Crystals that contain arsenic, calculated Poisson's ratio, mean nearest-neighbour distance, bulk modulus and estimated Vickers hardness

Below are Poisson's ratio, mean nearest-neighbour distance, bulk modulus and estimated Vickers hardness of 6 crystals that contain arsenic. All values were calculated with PBE in VASP.

| crystal | Poisson's ratio | mean nearest-neighbour distance (Å) | bulk modulus (GPa) | estimated Vickers hardness (GPa) |
|---|---|---|---|---|
| In5Sb2As2P (R3m) | 0.3357 | 2.69 | 44 | 2.46 |
| GaAs (R-3m) | 0.2210 | 2.49 | 55 | 5.73 |
| Al2In2AsP3 (Cmm2) | 0.2701 | 2.46 | 67 | 5.51 |
| InBAs2 (P-4m2) | 0.2663 | 2.30 | 74 | 6.18 |
| Al6As3PN2 (P31m) | 0.2722 | 2.14 | 91 | 7.38 |
| B6As2PN3 (P31m) | 0.2170 | 1.72 | 191 | 20.15 |

The largest mean nearest-neighbour distance belongs to In5Sb2As2P (2.69 Å), the smallest to B6As2PN3 (1.72 Å). Ranking the crystals by the bulk modulus gives the list by the mean nearest-neighbour distance turned upside down.